Here we look at 10 crystals of three elements. For each one, the net spin moment per atom, density of states near the Fermi level and degree of spin polarisation near the Fermi level were calculated with PBE, using FLEUR MaX-R8.1. A separate method, PBEsol, was used to relax the crystal structures before these calculations were run.

```
crystal            net moment per atom (μB)  DOS within 0.2 eV of the Fermi level (states/eV per atom)  degree of spin polarisation (%)
ZrMnGa2 (Cmmm)                         0.63                                                        0.6                              2.9
GdScIr4 (F-43m)                        1.17                                                        0.6                              3.1
Gd2BiO2 (I4/mmm)                       2.79                                                        0.1                             10.5
CoNi4Cu5 (P-6m2)                       0.18                                                        0.9                             23.5
TaCrN2 (I4mm)                          0.45                                                        0.5                             26.9
Fe6CoPt (P4/mmm)                       2.26                                                        0.6                             36.2
Fe2CoNi (Pmmm)                         1.78                                                        1.0                             41.2
FeCoNi (Amm2)                          1.57                                                        0.9                             55.2
Mn5Co4Ni (P4/mmm)                      2.06                                                        0.8                             63.8
Co2Ni2Ag (R-3m)                        0.92                                                        1.2                             74.2
```

The net spin moment per atom ranges from 0.18 μB for CoNi4Cu5 up to 2.79 μB for Gd2BiO2. For these crystals, the degree of spin polarisation near the Fermi level and the net spin moment per atom do not appear to be related in any clear way.